The table below gives the shear modulus and elastic constant C11 for 14 crystals that contain copper. All values were obtained from MACE-MPA-0 calculations carried out in MACE.

| crystal | shear modulus (GPa) | C11 (GPa) |
|---|---|---|
| CoCuMo6 (Pm-3) | 91 | 439 |
| Co2Cu3 (R-3m) | 70 | 292 |
| SrGdCuO4 (I4mm) | 62 | 217 |
| YCoCuP2 (I-4m2) | 55 | 227 |
| Al2CuB6 (R-3m) | 51 | 341 |
| Cu3AgPt (R3m) | 50 | 237 |
| AlNiCu (I4mm) | 38 | 149 |
| BaNiCuP2 (I-4m2) | 36 | 148 |
| LuInCu2O4 (P-3m1) | 35 | 166 |
| Cu2AgPt (I-4m2) | 33 | 150 |
| Al3CuP2Se2 (P-4m2) | 32 | 131 |
| FeCu3Sb2 (P4mm) | 29 | 110 |
| In4CuPd (I422) | 21 | 102 |
| AlInCu2Se4 (P-3m1) | 11 | 66 |

With a shear modulus of 91 GPa, CoCuMo6 stands at the upper end of the range, while AlInCu2Se4, at 11 GPa, marks the lower end. A higher shear modulus is, for most of the crystals, accompanied by a higher elastic constant C11. This trend is not without exceptions. SrGdCuO4 has a higher shear modulus than Al2CuB6 (62 GPa against 51 GPa), yet its elastic constant C11 is lower (217 GPa against 341 GPa). Another deviation is found when AlNiCu is compared with LuInCu2O4. The higher shear modulus belongs to AlNiCu (38 GPa, compared with 35 GPa for LuInCu2O4), but the elastic constant C11 of AlNiCu, 149 GPa, is lower than that of LuInCu2O4, 166 GPa. Averaged over the 3 crystals that contain cobalt, the shear modulus is 72 GPa, against 36 GPa for the others.